Table of effective electron masses for crystals that contain silicon

In this exercise we work with 10 crystals that contain silicon, whose effective electron masses were computed at the GFN1-xTB level in tblite. All geometries come from an earlier relaxation with PBEsol. Mean atomic masses need no calculation of this kind, since they follow from the formula.

```
crystal  structure  electron mass (mₑ)  mean atomic mass (u)
Si2C3          R3m                 0.6                 18.44
Si3N4         P31c                 0.8                 20.04
SiC           P3m1                 0.6                 20.05
TiSi3C4       P3m1                 1.1                 22.52
ZrSi4C5       P3m1                 3.8                 26.36
ZrSi3C4       P3m1                 1.5                 27.94
Si4SnC5       P3m1                 0.8                 29.11
Si13Ge         R3m                 0.3                 31.27
Si7Ge          R3m                 0.3                 33.65
Si4PbC5       P3m1                 1.0                 37.96
```

If only the 7 crystals that contain carbon are taken, the mean effective electron mass is 1.3 mₑ. Without them it is 0.5 mₑ. Plotted against each other, effective electron mass and mean atomic mass would show no clear trend in this table.